Below are 14 crystals of space group R32 with their elastic constant C44, elastic constant C11 and shear modulus, as calculated using SevenNet with SevenNet-l3i5.

| crystal | C44 (GPa) | C11 (GPa) | shear modulus (GPa) |
|---|---|---|---|
| Ta2NbN3 | 184.82 | 562.86 | 193 |
| VW2N3 | 98.37 | 479.52 | 122 |
| Ta2WN3 | 126.32 | 472.80 | 146 |
| NbCrWN3 | 54.18 | 403.33 | 87 |
| ScAlO3 | 90.81 | 352.57 | 96 |
| ScGaO3 | 66.64 | 310.74 | 75 |
| NaLiTa2O6 | 75.62 | 249.74 | 80 |
| HgSiO3 | 29.55 | 217.07 | 20 |
| HgGeO3 | 26.52 | 208.93 | 24 |
| La3AlO6 | 43.15 | 192.41 | 43 |
| Sc4S3O3 | 43.56 | 162.44 | 37 |
| Cu5As | 24.67 | 160.11 | 24 |
| HgPbO3 | 21.38 | 159.95 | 21 |
| Ca2SiCO6 | 28.34 | 139.02 | 29 |

Elastic constant C11 ranges from 139.02 GPa for Ca2SiCO6 up to 562.86 GPa for Ta2NbN3. By and large, elastic constant C44 increases along with elastic constant C11 across these crystals. One exception: NbCrWN3 has the higher elastic constant C11 (403.33 GPa against 249.74 GPa for NaLiTa2O6), yet its elastic constant C44 (54.18 GPa) is lower than that of NaLiTa2O6 (75.62 GPa). HgSiO3 and Sc4S3O3 form a further exception. HgSiO3 has the higher elastic constant C11 (217.07 GPa against 162.44 GPa), yet its elastic constant C44 (29.55 GPa) is lower than that of Sc4S3O3 (43.56 GPa). Averaged over the 4 crystals that contain nitrogen, the elastic constant C11 is 479.63 GPa, against 215.30 GPa for the rest.